The table contains 12 crystals of space group R-3m together with their density of states near the Fermi level, degree of spin polarisation near the Fermi level and maximum atomic spin moment, which were calculated with WC in FLEUR. All crystals had first been relaxed with PBEsol, and these structures were then used for the calculations. No calculation was needed for the mean atomic mass, as it was obtained from the formula of each crystal.

| crystal | mean atomic mass (u) | DOS within 0.2 eV of the Fermi level (states/eV per atom) | degree of spin polarisation (%) | max. spin moment of an atom (μB) |
|---|---|---|---|---|
| TiTaO4 | 49 | 0.69 | 90 | 0.70 |
| Co6HgSn | 84 | 1.40 | 70 | 1.75 |
| Fe2Co3Pt3 | 109 | 0.98 | 65 | 2.84 |
| Fe2SbBr | 78 | 1.31 | 60 | 2.37 |
| Ni4Rh | 68 | 1.63 | 56 | 0.76 |
| MnFeCo3Pd3 | 76 | 0.99 | 49 | 3.23 |
| Li3Ce2Ag | 68 | 2.44 | 44 | 0.85 |
| Co4Rh | 68 | 1.27 | 40 | 1.76 |
| Al3Co | 35 | 0.50 | 19 | 0.54 |
| CoNiMo2Si2 | 61 | 0.90 | 19 | 1.01 |
| In2Fe4Co | 73 | 0.65 | 17 | 2.39 |
| Ga2Fe4Co | 60 | 0.79 | 17 | 2.14 |

When the crystals were compared, those with a larger maximum atomic spin moment mostly also had a higher mean atomic mass. This did not hold for In2Fe4Co and Co6HgSn. The maximum atomic spin moment of In2Fe4Co was larger, 2.39 μB against 1.75 μB, yet its mean atomic mass was lower, 73 u against 84 u.